Computed density, band gap, mean nearest-neighbour distance and formation energy in crystals that contain oxygen

The table lists 8 crystals that contain oxygen with their density, band gap, mean nearest-neighbour distance and formation energy, all calculated with RPBE in Quantum ESPRESSO.

| crystal | density (g/cm³) | band gap (eV) | mean nearest-neighbour distance (Å) | formation energy (eV/atom) |
|---|---|---|---|---|
| MgZnAl4O8 (F-43m) | 3.88 | 4.3 | 1.952 | −2.6162 |
| ScAlO3 (R-3c) | 4.01 | 4.0 | 1.945 | −2.9760 |
| Sc2CdO4 (spinel) | 4.62 | 2.8 | 2.162 | −2.7031 |
| CdAl2O4 (spinel) | 4.93 | 2.7 | 2.000 | −2.2513 |
| SrTi2PbO6 (Fm-3m) | 6.39 | 1.9 | 2.157 | −2.5518 |
| Ga2CdO4 (spinel) | 6.13 | 1.6 | 2.075 | −1.4854 |
| ZnO (rock salt) | 6.40 | 0.8 | 2.194 | −1.1630 |
| Al2SeO2 (I4/mmm) | 4.24 | 0.0 | 2.158 | −1.6267 |

The formation energy is highest for ZnO (−1.1630 eV/atom) and lowest for ScAlO3 (−2.9760 eV/atom). Sorting by formation energy roughly sorts by band gap as well, but in the opposite direction. MgZnAl4O8 and ScAlO3 go the other way. Although the formation energy of MgZnAl4O8 is higher (−2.6162 eV/atom versus −2.9760 eV/atom), its band gap of 4.3 eV is larger than the 4.0 eV found for ScAlO3.

Measured band gaps are usually larger than those calculated with RPBE. Compared with measurement, RPBE usually overestimates volumes slightly and so underestimates densities slightly.